## Volume per atom and formation energy across crystals of four elements

For this table we took 13 crystals of four elements and ran PBE+U calculations in VASP to get their volume per atom and formation energy. Mean atomic mass was taken straight from the formula rather than from the calculations.

| crystal | structure | volume per atom (Å³) | formation energy (eV/atom) | mean atomic mass (u) |
|---|---|---|---|---|
| CsK2Co3F9 | P6_3/mmc | 15.2 | -2.64 | 37.26 |
| Ba2ErVO6 | Fm-3m | 14.3 | -3.23 | 58.89 |
| Sr2NbMnO6 | I4/mmm | 13.0 | -2.98 | 41.91 |
| Li3VP2O8 | C2/m | 10.0 | -2.73 | 18.69 |
| BaCoNiF6 | Cc | 15.8 | -2.99 | 40.99 |
| BaNaCrO3 | Cmce | 18.0 | -2.22 | 43.39 |
| Mn3Fe4SnO12 | C2/m | 10.7 | -1.73 | 34.94 |
| Cr2FeCo3O8 | Cm | 10.8 | -1.58 | 33.19 |
| VTlO2F2 | P2_1 | 17.0 | -2.38 | 54.22 |
| BaV2CuF11 | I4/m | 12.2 | -2.97 | 34.12 |
| NaCaFeF6 | P-31c | 14.1 | -3.30 | 25.88 |
| Eu2Co4Si3Ge | P4mm | 16.3 | -0.54 | 69.65 |
| Sr2VSi2O8 | P4bm | 14.1 | -3.20 | 31.56 |

Of all the crystals, BaNaCrO3 had the largest volume per atom, 18.0 Å³, and Li3VP2O8 had the smallest volume per atom, 10.0 Å³. As a tendency rather than a strict rule, the crystals with the higher mean atomic masses also had the larger volumes per atom. One exception was Mn3Fe4SnO12 against NaCaFeF6. Mn3Fe4SnO12 had the higher mean atomic mass (34.94 u against 25.88 u), yet its volume per atom was smaller, 10.7 Å³ against 14.1 Å³. When we split the table, the 3 crystals that contain iron averaged a volume per atom of 11.9 Å³ and the rest one of 14.6 Å³.